### Results for point defects in crystals that contain titanium: maximum shift of a host atom and defect formation energy

The table lists the maximum shift of a host atom and defect formation energy of 8 point defects in crystals that contain titanium, calculated with PBEsol in VASP.

| crystal | crystal structure | defect | max. shift of a host atom (Å) | defect formation energy (eV) |
|---|---|---|---|---|
| HfTi3O8 | Cmmm | O vacancy (site 1 of 3), cell of 23 atoms | 0.457 | 5.190 |
| TiAl2CoNi2 | Amm2 | Al vacancy (next to 4 Al, 4 Co, 4 Ni and 2 Ti), cell of 23 atoms | 0.100 | 3.070 |
| Ti4AlCdC2 | P-6m2 | Al vacancy, cell of 31 atoms | 0.029 | 2.991 |
| Ti2SnB | P6_3/mmc | B vacancy, cell of 31 atoms | 0.045 | 1.989 |
| TiVCN | R3m | N vacancy, cell of 27 atoms | 0.120 | 1.855 |
| Ti2TaNbB8 | Pmmm | H interstitial, cell of 25 atoms | 0.033 | 1.662 |
| Hf2Ti3CN4 | R3m | Ti-on-Hf antisite (next to 3 C and 3 N), cell of 40 atoms | 0.047 | 0.101 |
| Ti2Ni | antifluorite | B interstitial, cell of 25 atoms | 0.182 | −0.955 |

Of all entries, the O vacancy in HfTi3O8 reaches the largest maximum shift of a host atom (0.457 Å) and the Al vacancy in Ti4AlCdC2 the smallest (0.029 Å). Sorting by the maximum shift of a host atom leaves the defect formation energy without a clear pattern.

The defects carry no charge, and the energies assume exchange of atoms with the pure elements.